## Computed surface energy and band gap of films with (11-20) faces

Below are 15 films with (11-20) faces. For each one, the table shows the surface energy and band gap that come out of our PBEsol calculations in Quantum ESPRESSO 7.5.

```
crystal            crystal structure    film  surface energy (J/m²)  band gap (eV)
GeS(11-20)                       R3m   7.5 Å                   0.28          0.867
ScNbC2(11-20)                   R-3m   6.4 Å                   3.11          0.000
In4AsP3(11-20)                   R3m  10.5 Å                   0.64          0.933
SrCd2Sb2(11-20)                P-3m1   7.1 Å                   0.56          0.358
CoPtO2(11-20)                   R-3m   5.6 Å                   1.91          0.000
ZrMoN2(11-20)                  P-6m2   4.5 Å                   1.89          0.000
HfSiC2(11-20)                 P6_3mc   6.7 Å                   1.73          1.043
WMoN(11-20)                      R3m   7.2 Å                   3.20          0.000
In2CS(11-20)                     R3m   3.8 Å                   0.73          1.042
MgReN2(11-20)               P6_3/mmc   4.3 Å                   1.96          0.000
Ga4C3(11-20)                    R-3m   8.4 Å                   1.51          0.395
AlGa2SbP2(11-20)                P3m1   4.0 Å                   0.56          1.678
Mg2Zn2SeS3(11-20)               P3m1   5.9 Å                   0.54          2.709
GaInBi2(11-20)                  P3m1   4.6 Å                   0.28          1.080
AlGaInN3(11-20)                 P3m1   7.6 Å                   1.98          0.000
```

Surface energy and band gap tend to pull in opposite directions here: a higher surface energy usually comes with a smaller band gap. HfSiC2(11-20) breaks this: its surface energy is 1.73 J/m² against 0.56 J/m² for SrCd2Sb2(11-20), so it has the higher surface energy, yet its band gap of 1.043 eV is larger than the 0.358 eV of SrCd2Sb2(11-20). We also see it for AlGa2SbP2(11-20) compared with GeS(11-20): AlGa2SbP2(11-20) has the higher surface energy, 0.56 J/m² to 0.28 J/m², while its band gap of 1.678 eV is larger than the 0.867 eV we get for GeS(11-20). If we split the table, the 3 crystals that contain sulfur average 1.539 eV in band gap, while the rest average 0.457 eV.